Table of minimum direct gap, formation energy and mean nearest-neighbour distance for crystals that contain oxygen

Here we collect the minimum direct gap, formation energy and mean nearest-neighbour distance of 12 crystals that contain oxygen. The values come from calculations with HSE06, run in VASP. The column for mean atomic mass does not come from the calculations. It is taken from the formula.

| crystal | structure | minimum direct gap (eV) | formation energy (eV/atom) | mean atomic mass (u) | mean nearest-neighbour distance (Å) |
|---|---|---|---|---|---|
| BiVO4 | I4_1/amd | 3.862 | −2.019 | 54.0 | 1.820 |
| CaSn2PbO6 | P4/mmm | 3.451 | −1.777 | 58.1 | 2.187 |
| AlBiO3 | R3c | 4.217 | −2.134 | 56.8 | 1.947 |
| W3MoO12 | I4mm | 1.466 | −2.061 | 52.5 | 1.805 |
| SiPbO4 | I-4 | 4.077 | −1.710 | 49.9 | 1.695 |
| MgCdO2 | R3m | 2.180 | −1.829 | 42.2 | 2.025 |
| Cd4SiGeO8 | P2/m | 2.432 | −1.536 | 48.5 | 1.974 |
| TiSiO4 | P2_1 | 5.443 | −3.068 | 23.3 | 1.688 |
| Ag2MoO4 | spinel | 3.650 | −1.216 | 53.7 | 1.978 |
| Ba2TaAsO6 | Fm-3m | 3.338 | −2.539 | 62.7 | 2.192 |
| BaZnO2 | R-3m | 4.555 | −2.009 | 58.7 | 1.992 |
| LaScAu2O4 | C2/m | 3.381 | −2.282 | 80.2 | 2.070 |

There is a trend between the mean nearest-neighbour distance and the mean atomic mass. Crystals with a larger mean nearest-neighbour distance mostly show a higher mean atomic mass. MgCdO2 and BiVO4 break the pattern. The mean nearest-neighbour distance is 2.025 Å for MgCdO2 and 1.820 Å for BiVO4. The mean atomic mass is 42.2 u for MgCdO2 and 54.0 u for BiVO4, so that of MgCdO2 is lower. Ba2TaAsO6 has the largest mean nearest-neighbour distance in the table, 2.192 Å. TiSiO4 has the smallest, 1.688 Å.